Crystals that contain oxygen and their volume per atom, transverse speed of sound and Young's modulus

This table covers volume per atom, transverse speed of sound and Young's modulus for 9 crystals that contain oxygen. The numbers come from calculations. They were run in the unnamed plane-wave code with HSE06.

| crystal | structure | volume per atom (Å³) | transverse speed of sound (km/s) | Young's modulus (GPa) |
|---|---|---|---|---|
| GaMoO4 | Cmmm | 10.33 | 4.514 | 322 |
| BaCaAlRuO6 | F-43m | 11.51 | 4.348 | 274 |
| Ca2Ti2O5 | P4/mmm | 12.05 | 4.269 | 186 |
| AlIrO4 | I4_1md | 9.63 | 4.066 | 346 |
| Sr2MnO3 | Immm | 14.71 | 3.483 | 156 |
| CuScO2 | R-3m | 12.78 | 3.321 | 135 |
| Y3InO | Pm-3m | 21.65 | 2.835 | 123 |
| BaSrO2 | P-6m2 | 18.60 | 2.547 | 97 |
| GeO2 | I-42d | 16.56 | 2.419 | 50 |

Y3InO has the largest volume per atom in the table, at 21.65 Å³. AlIrO4 has the smallest, at 9.63 Å³. A higher Young's modulus mostly goes with a smaller volume per atom. The link is not strict. Y3InO and GeO2 break this trend. Y3InO has the higher Young's modulus of the two, 123 GPa against 50 GPa. Yet its volume per atom is larger: 21.65 Å³ against 16.56 Å³.